**Volume per atom, maximum zone-centre phonon frequency without LO shift and formation energy of crystals that contain copper**

For this exercise I calculated the volume per atom, maximum zone-centre phonon frequency without LO shift and formation energy of 10 crystals that contain copper with SevenNet-0, running SevenNet 0.13.0, and collected the results in the table below. The mean atomic mass in the table is not a result of the calculations. It follows from the formula alone.

```
crystal     structure  volume per atom (Å³)  mean atomic mass (u)  max. phonon at Γ, no LO shift (cm⁻¹)  formation energy (eV/atom)
In2CuAg4Au       Pmm2                18.246                   115                                   147                     -0.0436
CuAu5Sn6        P-3m1                23.058                   147                                   157                     -0.1708
CuAg2Sn          P3m1                18.721                    99                                   169                      0.1279
In2Cu3Sn         Amm2                18.584                    90                                   172                      0.1022
CuIrWMo          Pmm2                14.475                   134                                   208                     -0.1043
CuAgCl2          P3m1                23.018                    61                                   253                     -0.4774
ZrHfCu6B         P4mm                13.456                    74                                   478                     -0.0698
Cu2O            Pn-3m                13.082                    48                                   570                     -0.4261
Rb2CuAuO2        C2/m                26.028                    77                                   589                     -0.9322
InCuO            Aem2                17.175                    65                                   674                     -0.5427
```

As a rule, where the formation energy is higher, the maximum zone-centre phonon frequency without LO shift is lower. Compare CuAg2Sn with In2CuAg4Au: with formation energy values of 0.1279 eV/atom and -0.0436 eV/atom, the formation energy of CuAg2Sn is higher. Its maximum zone-centre phonon frequency without LO shift, however, is higher, at 169 cm⁻¹ against 147 cm⁻¹.